This table holds calculated elastic constant C12 and basal-plane thermal expansion coefficient at 300 K for 9 crystals of space group P3m1 that contain arsenic. The calculations used PET-OMAD-S and were run in UPET.

| crystal | C12 (GPa) | basal-plane thermal expansion coefficient at 300 K (×10⁻⁶/K) |
|---|---|---|
| Al2SbAs | 39.7 | 7 |
| In4SbAs3 | 37.7 | 6 |
| AlGa2As3 | 40.2 | 5 |
| In2AsP | 44.5 | 5 |
| Al2InAs3 | 41.9 | 4 |
| Al3As2P | 47.6 | 4 |
| Al2InAsP2 | 49.3 | 4 |
| Al2GaAs3 | 41.9 | 4 |
| Al4AsP3 | 60.5 | 2 |

The highest elastic constant C12 in the table belongs to Al4AsP3 (60.5 GPa), the lowest to In4SbAs3 (37.7 GPa). Crystals with a larger basal-plane thermal expansion coefficient at 300 K mostly have a lower elastic constant C12. An exception to this is In2AsP. Its basal-plane thermal expansion coefficient at 300 K (5 ×10⁻⁶/K) is larger than that of Al2InAs3 (4 ×10⁻⁶/K), yet its elastic constant C12 (44.5 GPa) is higher than the 41.9 GPa of Al2InAs3. The 4 crystals that contain phosphorus have a mean elastic constant C12 of 50.5 GPa, the others a mean of 40.3 GPa.